Below are the Young's modulus and volume per atom of 10 crystals that contain zirconium. We calculated them with SevenNet-0+D3(BJ), using SevenNet 0.13.0.

\begin{tabular}{lrrr}
\hline
crystal & structure & Young's modulus (GPa) & volume per atom (Å³) \\
\hline
Sr4ZrTi3O12 & Im-3m & 249.0 & 12.6 \\
ZrHfGe2O8 & I-4 & 221.4 & 10.5 \\
Y4Zr3HfO14 & R-3m & 216.0 & 13.2 \\
LaYZr2O7 & Imma & 202.1 & 13.9 \\
Sr2ZrHfO6 & Pmm2 & 188.9 & 14.3 \\
Sr2ZrTiO6 & Amm2 & 121.2 & 13.5 \\
Zr2N2O & I4/mmm & 69.2 & 18.0 \\
ZrHf4S10 & C2/m & 63.3 & 21.5 \\
Zr2TiVS8 & P-3m1 & 57.6 & 19.4 \\
ZrTi3S4O4 & Cm & 38.8 & 18.6 \\
\hline
\end{tabular}

Sr4ZrTi3O12 has the highest Young's modulus in the table, at 249.0 GPa. ZrTi3S4O4 has the lowest Young's modulus, at 38.8 GPa. Compare the volume per atom with the Young's modulus. In most cases the crystal whose volume per atom is larger has the lower Young's modulus. ZrHf4S10 and ZrTi3S4O4 break the pattern. With 21.5 Å³ against 18.6 Å³, ZrHf4S10 has the larger volume per atom. Its Young's modulus of 63.3 GPa is higher than the 38.8 GPa of ZrTi3S4O4.